This table covers 7 crystals of four elements. Their elastic constant C12, volume per atom and Young's modulus were obtained from calculations with MACE-MPA-0 in MACE 0.3.16.

```
crystal,C12 (GPa),volume per atom (Å³),Young's modulus (GPa)
Sr2HfTaO6 (P4/mmm),142.42,13.784,202.7
GaInAg2S4 (I-42m),48.99,23.693,49.3
AlInCdO4 (R3m),103.53,12.685,115.2
CdSnAsP (R3m),48.14,27.937,41.8
Zn2GePbO6 (R3),137.63,11.380,171.5
MgZn2CdTe4 (P3m1),31.69,32.755,41.9
AlInCu2Se4 (P-3m1),34.84,24.836,30.2
```

The Young's modulus and the elastic constant C12 tend to rise together in this table. Take MgZn2CdTe4 and CdSnAsP. The Young's modulus of MgZn2CdTe4 is higher, 41.9 GPa against 41.8 GPa, but its elastic constant C12, 31.69 GPa, is lower than that of CdSnAsP, 48.14 GPa. Averaged over the 3 crystals that contain oxygen, the elastic constant C12 is 127.86 GPa, compared with 40.91 GPa for the remaining entries.